The following 6 crystals that contain aluminium are listed with their density and band gap, as calculated with LDA in the program SIESTA 5.4.2.

| crystal | structure | density (g/cm³) | band gap (eV) |
|---|---|---|---|
| Al2Ga2As3P | Pm | 4.3 | 1.299 |
| ScAlN2 | R-3m | 4.3 | 0.596 |
| Al2SeS2 | P-3m1 | 3.1 | 0.203 |
| Al3Ag5Sb4 | Pmm2 | 7.5 | 0.000 |
| TiAlRh2 | P4/mmm | 8.6 | 0.000 |
| AlBSb2 | R3m | 5.0 | 0.000 |

On the whole, the crystals whose density is higher are those whose band gap is smaller. Al2Ga2As3P and Al2SeS2 go against this tendency. The density of Al2Ga2As3P is higher (4.3 g/cm³ against 3.1 g/cm³), while its band gap is larger: 1.299 eV against 0.203 eV.